Every value in the table below is a calculated one: VASP 6.6.1 was used with PBEsol to obtain the elastic constant C11 and density of 10 crystals that contain gold.

| crystal | C11 (GPa) | density (g/cm³) |
|---|---|---|
| Li3Au (Fm-3m) | 39.80 | 6.039 |
| RbAu3PBr (P3m1) | 42.87 | 7.722 |
| CuAuI2 (R3m) | 56.11 | 7.318 |
| AuBr (rock salt) | 59.99 | 10.292 |
| Au2Se (Pn-3m) | 68.48 | 9.433 |
| InCuAu (half-Heusler) | 95.91 | 10.608 |
| LiGaAuPt (F-43m) | 126.63 | 13.065 |
| Ca2AuP (Heusler) | 130.95 | 5.844 |
| AlAu2 (I4/mmm) | 165.98 | 14.451 |
| AuC6 (P6/mmm) | 642.03 | 5.242 |

There is no obvious tendency connecting density and elastic constant C11 in this table, so one cannot be used to guess the other. The elastic constant C11 is highest for AuC6 (642.03 GPa) and lowest for Li3Au (39.80 GPa).